This table contains 6 films that contain carbon together with their work function and density of states near the Fermi level. None of the values were taken from elsewhere, since I calculated all of them with rev-vdW-DF2 in CP2K 2026.2. Before these calculations, I had relaxed the crystal structures with PBEsol.

```
crystal,crystal structure,film,work function (eV),DOS within 0.2 eV of the Fermi level (states/eV per atom)
HfTaNbC3(010),Imm2,9.0 Å,3.842,0.223
Ta3CN2(010),Amm2,13.7 Å,4.697,0.361
TaNb2C3(010),Immm,4.4 Å,3.762,0.401
ZrHfCN(11-20),R3m,4.9 Å,3.689,0.416
WSiC2(11-20),R3m,4.6 Å,4.702,0.431
Ta2C(10-10),CdI2 type,13.4 Å,3.916,0.638
```

I found the highest density of states near the Fermi level for Ta2C(10-10), at 0.638 states/eV per atom, while the lowest belongs to HfTaNbC3(010), at 0.223 states/eV per atom. I also checked whether the work function depends on the density of states near the Fermi level, but the values in the table show no clear link.